## Crystals of space group P6_3/mmc that contain oxygen: calculated mean nearest-neighbour distance and band gap

The table below collects the mean nearest-neighbour distance and band gap of 14 crystals of space group P6_3/mmc that contain oxygen, all of which were calculated at the r2SCAN level with the unnamed plane-wave code.

| crystal | mean nearest-neighbour distance (Å) | band gap (eV) |
|---|---|---|
| Ba2Mn2As2O | 2.50 | 0.000 |
| AlInCu2O5 | 1.92 | 0.000 |
| AgBiO2 | 2.14 | 0.964 |
| Cs2O | 3.11 | 1.235 |
| Ba3BPO3 | 2.15 | 1.758 |
| BaTiO3 | 2.14 | 2.238 |
| ScAuO2 | 2.06 | 2.240 |
| SrTiO3 | 2.08 | 2.243 |
| AlInO3 | 1.94 | 3.037 |
| LaAgO2 | 2.14 | 3.314 |
| ScGaO3 | 1.97 | 3.546 |
| LiYO2 | 1.90 | 3.900 |
| LuAlO3 | 1.92 | 4.197 |
| LiAlO2 | 1.79 | 4.581 |

In most of these crystals a larger mean nearest-neighbour distance is matched by a smaller band gap, although this holds as a tendency rather than a rule. One departure from the trend concerns LaAgO2 and AlInCu2O5. Although the mean nearest-neighbour distance of LaAgO2 is larger, at 2.14 Å compared with 1.92 Å, its band gap is larger, 3.314 eV against 0.000 eV. AlInCu2O5 and AlInO3 have nearly the same mean nearest-neighbour distance, 1.92 Å and 1.94 Å, but clearly different band gaps, 0.000 eV and 3.037 eV. For the 3 crystals that contain barium, the mean band gap comes to 1.332 eV, and for the remaining crystals to 2.660 eV.